We now look at 10 crystals that contain titanium. Their volume per atom, formation energy and density, as given below, come from PBE calculations carried out in CP2K. We should keep in mind that the mean atomic mass comes from the formula alone, not from the calculations.

```
crystal,structure,volume per atom (Å³),formation energy (eV/atom),density (g/cm³),mean atomic mass (u)
Mg4ZrTiO8,C2/m,11.7,-2.821,3.682,26.0
Ti2SnO6,C222,21.4,-2.393,2.671,34.5
BaSrTi2O6,Cm,13.0,-3.129,5.309,41.7
TiPdSi4,R-3m,16.2,-0.277,4.567,44.4
TiWO5,Pmn2_1,13.4,-2.498,5.499,44.5
Ba4Ti3SnO12,R3m,14.0,-2.846,5.959,50.2
HfTi2NbN4,P2/m,10.4,-1.640,8.443,52.9
HfTi2PbO6,P4/mmm,11.8,-2.359,8.114,57.7
TiNiGe2,Pmn2_1,15.2,-0.310,6.886,63.0
Hf3TiN4,Cmmm,11.1,-1.869,11.930,79.9
```

There is a general tendency for the mean atomic mass to be higher in crystals whose density is higher. An exception appears with HfTi2NbN4 and TiNiGe2. The mean atomic mass of HfTi2NbN4 is lower (52.9 u, against 63.0 u for TiNiGe2), even though HfTi2NbN4 has the higher density (8.443 g/cm³, against 6.886 g/cm³). The atoms of TiNiGe2 are heavier than those of HfTi2NbN4, yet TiNiGe2 is the less dense crystal. This is because its volume per atom, 15.2 Å³, exceeds that of HfTi2NbN4, 10.4 Å³, by enough to outweigh the heavier atoms. We should remember that volumes from PBE tend to be slightly too large, which makes the densities slightly too low.